Density of states near the Fermi level and mean nearest-neighbour distance for a set of crystals that contain ruthenium

The values of density of states near the Fermi level and mean nearest-neighbour distance below were calculated, not measured. They cover 7 crystals that contain ruthenium and were obtained with PBEsol in GPAW. The mean atomic mass is not a result of the calculations. It follows from the formula.

```
crystal       structure  DOS within 0.2 eV of the Fermi level (states/eV per atom)  mean nearest-neighbour distance (Å)  mean atomic mass (u)
Ni2PdRuGe4           Pm                                                        0.3                                 2.40                 76.92
Al3CuPtRu          Pmmm                                                        0.4                                 2.48                 73.44
IrRu5             P-6m2                                                        0.8                                 2.63                116.26
CoRu2Mo          P4/mmm                                                        0.9                                 2.63                 89.26
NiIrRu2           P-6m2                                                        1.1                                 2.57                113.26
CoIr2Ru3          P-3m1                                                        1.1                                 2.61                124.43
NbRu2       cubic Laves                                                        1.2                                 2.67                 98.35
```

- Where the density of states near the Fermi level is higher, the mean nearest-neighbour distance is usually larger too.
- One exception involves NiIrRu2 and IrRu5. Of the two, NiIrRu2 has the higher density of states near the Fermi level, 1.1 states/eV per atom to 0.8 states/eV per atom. Its mean nearest-neighbour distance, at 2.57 Å, is smaller than the 2.63 Å of IrRu5.
- The largest mean nearest-neighbour distance belongs to NbRu2. The smallest belongs to Ni2PdRuGe4.